### Crystals that contain platinum: bulk modulus and volume per atom

Below are the bulk modulus and volume per atom for 11 crystals that contain platinum. I computed every value with PET-OMAD-S in UPET 0.3.1.

```
crystal        structure  bulk modulus (GPa)  volume per atom (Å³)
PtTe2          CdI2 type               62.95                24.462
Cd8Cu3Pt           Pm-3m               75.34                19.993
PdPtSe4           Pca2_1              101.74                19.313
PdPtAs4           P2_1/c              129.74                17.932
PtS             P4_2/mmc              135.20                18.294
LuPtSi              Pnma              140.16                17.461
PtSe           rock salt              143.26                17.693
ZrPtGe      half-Heusler              148.89                19.223
Pt8Si3Ge          P4/mmm              210.85                15.552
Ta2PtW              Ama2              246.81                16.407
Pt2Ir2WMo3          Pmm2              307.35                14.740
```

Of all rows, PtTe2 shows the largest volume per atom, at 24.462 Å³. The smallest volume per atom belongs to Pt2Ir2WMo3, at 14.740 Å³. On the whole the bulk modulus falls as the volume per atom rises, with some exceptions. Compare ZrPtGe and PdPtAs4. The volume per atom of ZrPtGe is larger (19.223 Å³ against 17.932 Å³), and still its bulk modulus is higher (148.89 GPa against 129.74 GPa).